# Computed density of states near the Fermi level and Fermi velocity for crystals of the NiAs type

The table lists the density of states near the Fermi level and Fermi velocity of 10 crystals of the NiAs type, calculated with LDA in SIESTA 5.4.2. The crystal structures were relaxed beforehand with PBE. The column with the mean atomic mass follows from the formula alone.

| crystal | mean atomic mass (u) | DOS within 0.2 eV of the Fermi level (states/eV per atom) | mean Fermi velocity (×10⁵ m/s) |
|---|---|---|---|
| FeTe | 91.72 | 1.098 | 2.650 |
| FeSb | 88.80 | 1.053 | 2.759 |
| FeSe | 67.41 | 1.183 | 2.839 |
| NiSb | 90.23 | 0.563 | 5.836 |
| IrSn | 155.47 | 0.423 | 7.054 |
| PtSb | 158.42 | 0.482 | 7.482 |
| PdSb | 114.09 | 0.466 | 7.749 |
| PtSn | 156.90 | 0.403 | 9.007 |
| CuSn | 91.13 | 0.329 | 11.251 |
| AuSn | 157.84 | 0.332 | 11.445 |

In general, the Fermi velocity is lower where the density of states near the Fermi level is higher. FeSe does not follow this tendency: its density of states near the Fermi level is higher than that of FeTe (1.183 states/eV per atom compared with 1.098 states/eV per atom), yet its Fermi velocity is higher (2.839 ×10⁵ m/s compared with 2.650 ×10⁵ m/s). FeSe shows the highest density of states near the Fermi level in the table, 1.183 states/eV per atom, while CuSn shows the lowest, 0.329 states/eV per atom.